### Computed band gaps across crystals of space group P-3m1

Below are 11 crystals of space group P-3m1 with their band gaps, as calculated in VASP 6.6.1 with HSE06. We relaxed the structures with PBE first and then ran the calculations on them. Keep in mind that the mean atomic mass is worked out from the formula alone.

| crystal | band gap (eV) | mean atomic mass (u) |
|---|---|---|
| CaMg2Sb2 | 1.39 | 66 |
| Mg2PbSe3 | 1.63 | 82 |
| Cr2TeSe | 0.00 | 78 |
| Na3AsP2H18 | 0.92 | 9 |
| Sc2AlN3 | 1.49 | 26 |
| NaLiNb2O4 | 2.34 | 35 |
| Mg2CdN2 | 1.25 | 38 |
| NaLiTa2O4 | 2.46 | 57 |
| YSc2N3 | 0.89 | 37 |
| NaLiV2O4 | 1.35 | 24 |
| La2O3 | 5.40 | 65 |

In terms of band gap, Cr2TeSe sits at the low end with 0.00 eV and La2O3 at the high end with 5.40 eV. In this table the mean atomic mass and the band gap do not seem to be related in any clear way. For CaMg2Sb2 and La2O3 the mean atomic mass is nearly the same (66 u vs. 65 u), but the band gap differs noticeably (1.39 eV vs. 5.40 eV).